## Volume per atom, minimum direct gap and density of crystals of three elements

Listed here are 15 crystals of three elements with their volume per atom, minimum direct gap and density, calculated at the PBEsol level using GPAW. Unlike the other columns, the mean atomic mass was not calculated but derived from the formula of each crystal.

| crystal | structure | volume per atom (Å³) | mean atomic mass (u) | minimum direct gap (eV) | density (g/cm³) |
|---|---|---|---|---|---|
| BaNa2S2 | P-3m1 | 26.500 | 49.5 | 2.91 | 3.101 |
| MgHfS3 | P4mm | 24.835 | 59.8 | 1.13 | 3.998 |
| MgTiO3 | Cm | 9.796 | 24.0 | 2.64 | 4.074 |
| MgGeO2 | Cmc2_1 | 11.821 | 32.2 | 2.33 | 4.528 |
| ScGaSb2 | P3m1 | 31.702 | 89.5 | 0.71 | 4.691 |
| SrInAs | P3m1 | 29.084 | 92.5 | 0.80 | 5.279 |
| ZrMnO3 | R-3 | 11.974 | 38.8 | 1.96 | 5.385 |
| Ta3NbO10 | Amm2 | 17.223 | 56.8 | 2.71 | 5.480 |
| Be4HgTe5 | I-4 | 24.093 | 87.5 | 2.25 | 6.028 |
| BaTiO3 | Pm | 12.781 | 46.6 | 2.37 | 6.059 |
| ZrCoP | half-Heusler | 14.941 | 60.4 | 2.03 | 6.710 |
| ScTaO4 | I4_1md | 11.808 | 48.3 | 3.50 | 6.795 |
| TiNiSn | half-Heusler | 16.817 | 75.1 | 1.22 | 7.415 |
| RuAsP | Pmn2_1 | 15.430 | 69.0 | 0.84 | 7.425 |
| TiPdSn | half-Heusler | 19.168 | 91.0 | 1.25 | 7.883 |

A larger volume per atom usually goes together with a higher mean atomic mass in this table. BaNa2S2 does not fit this tendency: its volume per atom is larger than that of TiNiSn (26.500 Å³ against 16.817 Å³), yet its mean atomic mass is lower (49.5 u against 75.1 u). Among these crystals, the volume per atom reaches its maximum of 31.702 Å³ for ScGaSb2 and its minimum of 9.796 Å³ for MgTiO3. Taking the 6 crystals that contain oxygen as a group, I obtain a mean volume per atom of 12.567 Å³, against 22.508 Å³ for all other entries.